Using revPBE in Quantum ESPRESSO, we obtained the effective electron mass and minimum direct gap of 9 crystals of four elements. The table shows them. The structures come from an earlier relaxation with PBE. The column for mean atomic mass is derived from the formula rather than calculated.

| crystal | electron mass (mₑ) | minimum direct gap (eV) | mean atomic mass (u) |
|---|---|---|---|
| Lu2ZrS2N2 (P-6m2) | 0.55 | 1.31 | 76.19 |
| Ba2HfTiO6 (P4/mmm) | 0.73 | 2.01 | 59.70 |
| Ba2NbInO6 (Amm2) | 2.44 | 2.87 | 57.84 |
| Y2ZrS2N2 (P-6m2) | 0.69 | 0.96 | 51.60 |
| LaAl2BiO6 (I-42m) | 0.32 | 2.64 | 49.78 |
| Na2In2GeS6 (Cc) | 0.31 | 2.37 | 49.15 |
| LuAlGa2O6 (Cm) | 0.33 | 2.85 | 43.74 |
| Sr2ScNbO6 (P4/mmm) | 0.45 | 1.02 | 40.91 |
| AlGa2InO6 (Cm) | 0.26 | 2.32 | 37.72 |

The effective electron mass ranges from 0.26 mₑ for AlGa2InO6 to 2.44 mₑ for Ba2NbInO6. In most cases, a higher mean atomic mass goes with a larger effective electron mass. An exception is Lu2ZrS2N2. Its mean atomic mass of 76.19 u is higher than the 57.84 u of Ba2NbInO6. Its effective electron mass of 0.55 mₑ is smaller than the 2.44 mₑ of Ba2NbInO6. LaAl2BiO6 and Sr2ScNbO6 also break the trend. LaAl2BiO6 has the higher mean atomic mass (49.78 u vs. 40.91 u), yet its effective electron mass is smaller than that of Sr2ScNbO6 (0.32 mₑ vs. 0.45 mₑ).